The table below lists the minimum direct gaps of 14 crystals that contain silicon, as calculated with GLLB-SC in GPAW. The geometries were taken from an earlier relaxation carried out with PBEsol. The column of mean atomic masses was derived from the formulas, not from the calculations.

| crystal | structure | mean atomic mass (u) | minimum direct gap (eV) |
|---|---|---|---|
| ZrSi5N8 | I-4 | 24.6 | 5.52 |
| SiC | Imm2 | 20.0 | 1.88 |
| BaAlSiH | P3m1 | 48.4 | 2.03 |
| ZrHf2Si3N8 | P1 | 46.0 | 4.80 |
| TiPdSi | half-Heusler | 60.8 | 1.81 |
| SiGe | Cm | 50.4 | 1.03 |
| MgSiO3 | C2/m | 20.1 | 8.36 |
| SiO2 | C222_1 | 20.0 | 9.97 |
| SiGe | wurtzite | 50.4 | 0.90 |
| TiSiC2 | R3m | 25.0 | 2.50 |
| SiO2 | P1 | 20.0 | 10.29 |
| Mg3ZnSi4P8 | P1 | 31.2 | 2.76 |
| Si3Ge | Pmn2_1 | 39.2 | 1.04 |
| Si2CN4 | Aea2 | 17.7 | 7.16 |

If the crystals are compared pairwise, the one with the higher mean atomic mass mostly has the smaller minimum direct gap. The trend does not hold for ZrHf2Si3N8 and SiC: although ZrHf2Si3N8 has the higher mean atomic mass of the two (46.0 u against 20.0 u), its minimum direct gap of 4.80 eV is larger than the 1.88 eV of SiC.